Table: volume per atom, effective hole mass and formation energy for crystals of space group P3m1

Each row of the table is one of 12 crystals of space group P3m1. The volume per atom, effective hole mass and formation energy are given for each. The calculations used PBE and were run in VASP 6.6.1. A word of caution. These calculations do not show whether a crystal can be made. Some of the crystals here exist only on paper.

```
crystal      volume per atom (Å³)  hole mass (mₑ)  formation energy (eV/atom)
SrCeO3                      15.71            3.13                       -3.12
MgZn4GeO6                   13.01            3.08                       -1.50
SrLiLaSn3O9                 13.71            1.41                       -2.07
ZrHfSnO6                    11.16            0.98                       -2.75
ZrTiGeO6                    10.06            0.96                       -2.35
Si4GeC5                     10.83            0.56                       -0.13
Mg8Te3Se4S                  29.03            0.55                       -1.11
Zn3PbTe4                    33.38            0.36                       -0.37
Zn5HgSe3S3                  22.95            0.30                       -0.62
Zn6TeSe5                    24.58            0.27                       -0.65
Be2CdHgSe4                  23.33            0.26                       -0.47
Ga2AsP                      22.24            0.14                       -0.36
```

Now compare formation energy and effective hole mass. Crystals with a higher formation energy mostly have a smaller effective hole mass. This is a tendency, not a strict rule. Here is a case that breaks the rule. Si4GeC5 has a formation energy of -0.13 eV/atom, Zn6TeSe5 one of -0.65 eV/atom. So the formation energy is higher for Si4GeC5. Its effective hole mass is 0.56 mₑ, though, and that is larger than 0.27 mₑ for Zn6TeSe5. We see the same kind of exception for MgZn4GeO6 and ZrHfSnO6. The formation energy is higher for MgZn4GeO6 (-1.50 eV/atom) than for ZrHfSnO6 (-2.75 eV/atom). The effective hole mass does not follow. It is larger for MgZn4GeO6 (3.08 mₑ) than for ZrHfSnO6 (0.98 mₑ). Look at the 5 crystals that contain oxygen. On average their effective hole mass is 1.91 mₑ. For all the others it is 0.35 mₑ. Which crystal has the largest effective hole mass? It is SrCeO3, at 3.13 mₑ. The smallest belongs to Ga2AsP, at 0.14 mₑ.